Bulk modulus and elastic constant C33 of crystals that contain molybdenum from calculation

We calculate the bulk modulus and elastic constant C33 of 11 crystals that contain molybdenum with MACE-MPA-0, using MACE 0.3.16, and collect the results in the table below. The formula alone fixes the mean atomic mass, so this column does not come from the calculations.

| crystal | structure | bulk modulus (GPa) | mean atomic mass (u) | C33 (GPa) |
|---|---|---|---|---|
| IrMo | R-3m | 300 | 144.09 | 553.55 |
| FePt2Mo | P4/mmm | 252 | 135.49 | 411.72 |
| Ta2MoN3 | P3 | 246 | 83.31 | 306.52 |
| Hf2MoN3 | I4/mmm | 309 | 82.49 | 538.33 |
| HfMoN2 | P-3m1 | 260 | 75.61 | 525.99 |
| CoCu2Mo | P4mm | 151 | 70.49 | 166.12 |
| Nb2Co8CuMo | P-4m2 | 205 | 68.06 | 290.23 |
| V5Mo3 | P4/mmm | 238 | 67.82 | 404.76 |
| NbMoN | P3m1 | 256 | 67.62 | 401.06 |
| ZrTiMo2N4 | P3m1 | 326 | 48.38 | 639.04 |
| MoSO6 | P4/mmm | 186 | 28.00 | 493.64 |

ZrTiMo2N4 has the highest elastic constant C33 in the table, 639.04 GPa, and CoCu2Mo has the lowest, 166.12 GPa. Sort the table by bulk modulus, and the elastic constant C33 mostly increases along with it. Ta2MoN3 does not fit this tendency: its bulk modulus is higher than that of MoSO6 (246 GPa against 186 GPa), yet its elastic constant C33 is lower, 306.52 GPa against 493.64 GPa.